**Calculated distance to the site's neighbours and maximum gap near the Fermi level for point defects in crystals that contain silicon**

In this exercise we look at 19 point defects in crystals that contain silicon. Their distance to the site's neighbours and maximum gap near the Fermi level were calculated with PBE, using GPAW, and are listed in the table.

```
crystal    crystal structure                                                             defect  mean distance to neighbours (Å)  max. gap near the Fermi level (eV)
SiO2                I4_1/amd                                                            12.5% N                            1.835                                3.91
Si3N4                  I-43d                                                           8.33% Al                            1.873                                3.90
ScTaSi2O8              I-4m2                                                             25% Al                            1.759                                3.37
SiC7                   P-42m  As-doped, −1% biaxial strain in the (001) plane, cell of 32 atoms                            1.808                                2.40
SiP                        –                                  Se-doped, sheet, cell of 36 atoms                            2.421                                1.58
SiGeP2                     –                                                    5.56% Se, sheet                            2.487                                1.51
Si5GeN8                 R-3m                                                            6.25% C                            1.944                                1.44
ZnSiN2                   R3m                                                              25% B                            1.442                                1.32
Si2GeC3                 P3m1                                                             25% Al                            2.011                                1.32
Si5Ge                  P-3m1                                         Sb-doped, cell of 36 atoms                            2.584                                0.53
Si7Ge3                  Imm2                                         Al-doped, cell of 30 atoms                            2.445                                0.46
Si7Ge                   C2/m                                                           7.14% In                            2.575                                0.31
Si4Ge3                    Cm                                                            12.5% P                            2.405                                0.29
Si5Ge7                    Cm                                                            6.67% P                            2.423                                0.26
SiGe                      Pm                                         Al-doped, cell of 32 atoms                            2.463                                0.26
Si7Ge8Sn                  Cm                                         Sb-doped, cell of 32 atoms                            2.682                                0.25
Si3Ge7                   R3m                                         Al-doped, cell of 30 atoms                            2.462                                0.24
Si3Ge5                  P3m1                                         Sb-doped, cell of 32 atoms                            2.655                                0.23
Si2Ge                   P3m1                                         In-doped, cell of 24 atoms                            2.549                                0.21
```

For the distance to the site's neighbours, the extremes are Sb-doped Si7Ge8Sn at 2.682 Å and ZnSiN2 with 25% B at 1.442 Å. A larger maximum gap near the Fermi level mostly goes with a smaller distance to the site's neighbours in this table.

Against this tendency, SiGeP2 with 5.56% Se has a larger maximum gap near the Fermi level than Si4Ge3 with 12.5% P (1.51 eV against 0.29 eV) and still a larger distance to the site's neighbours (2.487 Å against 2.405 Å). A mean distance to the site's neighbours of 1.753 Å is found for the 3 crystals that contain nitrogen, and one of 2.348 Å for the others.